For 13 crystals that contain indium, the Debye temperature and Young's modulus were calculated with PET-OMAD-S, using UPET 0.3.1, and are summarised in the table.

```
crystal              elastic Debye temperature (K)  Young's modulus (GPa)
LiIn2BiSeS (Imm2)                           158.66                   30.6
InSe (Pnnm)                                 187.46                   44.0
Al4GaIn5Sb8As2 (C2)                         225.77                   59.6
Na3YIn2S6 (C2/m)                            329.30                   71.9
In2AsP (R3m)                                256.60                   71.9
LiIn2Pt (Heusler)                           211.56                   75.4
LiYInP2 (Pmmm)                              312.83                   78.5
Mg2VInO6 (Cc)                               405.30                   89.5
Ga3InAsP3 (P3m1)                            335.70                   95.0
In2Cu3RhO6 (C2/m)                           338.51                  102.2
Ga3InN4 (Cm)                                511.82                  208.9
Al2Ga3InN6 (P-4m2)                          588.10                  227.1
Y2Sc3Al3InN9 (P31m)                         722.77                  312.7
```

On the whole, the Debye temperature is higher where the Young's modulus is higher, although the tendency is not strict. One departure from this is found for LiIn2Pt compared with Na3YIn2S6. The Young's modulus is higher for LiIn2Pt (75.4 GPa against 71.9 GPa), but the Debye temperature is lower (211.56 K against 329.30 K). Averaged over the 3 crystals that contain nitrogen, the Young's modulus is 249.6 GPa. For the remaining crystals the average is 71.9 GPa.